# Crystals that contain selenium and their band gap and density

The following table holds calculated band gap and density for 13 crystals that contain selenium. GPAW was used with LDA for all of them.

```
crystal	structure	band gap (eV)	density (g/cm³)
LaYSe3	P3m1	1.490	5.83
ZnCdSe2	R3m	0.596	5.77
SnPbTeSe	P3m1	0.185	5.96
InSe	P6_3/mmc	0.303	5.76
Al4GeSb2Se	I-42m	0.689	4.06
Ga2SeS	P3m1	1.096	4.70
In2SeS	Pmn2_1	0.421	6.04
Sb2TeSe2	R-3m	0.000	6.54
Al2TeSe	P-6m2	0.678	4.05
ZnCdSe2	P3m1	0.624	5.77
ReMoSe2C2	P2/m	0.000	8.63
VCoSe4	Cmmm	0.000	6.51
In2CdSe4	P-42m	0.831	5.79
```

As a rule, a larger band gap goes with a lower density in this table. An exception is LaYSe3. Its band gap of 1.490 eV is larger than the 0.303 eV of InSe. Its density of 5.83 g/cm³ is higher than the 5.76 g/cm³ of InSe.

The results here use LDA. It usually underestimates volumes slightly, which makes densities slightly too high.